For 18 crystals that contain aluminium, the band gap and effective hole mass were calculated with mBJ, using VASP, and the results are collected in the table. The geometries come from a prior relaxation with PBE, a method other than the one used for the properties. No calculation enters the mean atomic mass, which follows from the composition given by each formula.

| crystal | structure | band gap (eV) | hole mass (mₑ) | mean atomic mass (u) |
|---|---|---|---|---|
| AlP3O9 | Cc | 7.9 | 3.7 | 20 |
| Al3InO6 | R3 | 5.3 | 2.4 | 29 |
| LuTa2AlO8 | P2 | 4.9 | 2.3 | 58 |
| YAlO3 | I4/mcm | 4.9 | 2.3 | 33 |
| RbHf2AlO6 | P4/mmm | 4.8 | 2.9 | 57 |
| Al7GaN8 | P3m1 | 4.4 | 0.9 | 23 |
| AlGaIn2O6 | R3 | 3.8 | 2.2 | 42 |
| AlAuS2 | P6_3/mmc | 2.5 | 1.7 | 72 |
| AlGaS3 | R3c | 2.4 | 0.7 | 39 |
| ScAl3Ga4S12 | R3 | 2.2 | 1.3 | 39 |
| Al4AsP3 | Amm2 | 2.1 | 0.4 | 34 |
| Al6P5N | C222 | 1.9 | 0.8 | 28 |
| Al2Ga4As3P3 | Cm | 1.8 | 0.3 | 54 |
| Sc5AlN6 | R3 | 1.8 | 0.5 | 28 |
| RbHf2AlS4O2 | Cmmm | 1.4 | 0.9 | 63 |
| Al3SbAs2 | P3m1 | 1.3 | 0.3 | 59 |
| Al4BiSb2As | I-42m | 1.3 | 0.2 | 79 |
| Al3PN2 | Imm2 | 0.7 | 0.4 | 23 |

As a rule, where the band gap is larger, the effective hole mass is larger too. The band gap of Al4AsP3 is larger than that of RbHf2AlS4O2, 2.1 eV compared with 1.4 eV, and still its effective hole mass is smaller: 0.4 mₑ for Al4AsP3, 0.9 mₑ for RbHf2AlS4O2. The largest effective hole mass in this set belongs to AlP3O9 (3.7 mₑ) and the smallest to Al4BiSb2As (0.2 mₑ).